**Young's modulus, minimum optical phonon frequency and longitudinal speed of sound computed for crystals of space group P-31m**

This table lists the Young's modulus, minimum optical phonon frequency and longitudinal speed of sound of 12 crystals of space group P-31m, calculated with PET-OMat-S in UPET.

| crystal | Young's modulus (GPa) | min. optical phonon at Γ (cm⁻¹) | longitudinal speed of sound (km/s) |
|---|---|---|---|
| Pd2Pt7 | 114.48 | 62.57 | 3.869 |
| Fe2Ir7 | 348.56 | 80.11 | 4.260 |
| SrPt2O6 | 90.79 | 111.84 | 4.316 |
| Mn2Ir7 | 407.14 | 74.68 | 4.894 |
| Pd2Ir7 | 372.49 | 73.85 | 4.946 |
| SrPd2O6 | 86.64 | 110.58 | 5.045 |
| FeCo8Ni3 | 232.00 | 98.44 | 5.599 |
| CaCo2O6 | 108.63 | 170.60 | 6.178 |
| MnAs2O6 | 167.50 | 158.02 | 6.558 |
| CdP2O6 | 201.47 | 130.58 | 7.281 |
| Nb6C5N | 349.57 | 159.21 | 7.749 |
| Ti2N | 262.67 | 167.05 | 8.136 |

Within the table, the minimum optical phonon frequency is highest for CaCo2O6, at 170.60 cm⁻¹, and lowest for Pd2Pt7, at 62.57 cm⁻¹. Across the table, the longitudinal speed of sound mostly rises with the minimum optical phonon frequency, though not in every case.

Fe2Ir7 and Pd2Ir7 run against the tendency: with a minimum optical phonon frequency of 80.11 cm⁻¹ against 73.85 cm⁻¹, Fe2Ir7 has the higher minimum optical phonon frequency, whereas its longitudinal speed of sound, 4.260 km/s against 4.946 km/s, is lower. Separating the 3 crystals that contain iridium from the others gives mean values of the minimum optical phonon frequency of 76.21 cm⁻¹ and 129.88 cm⁻¹, respectively.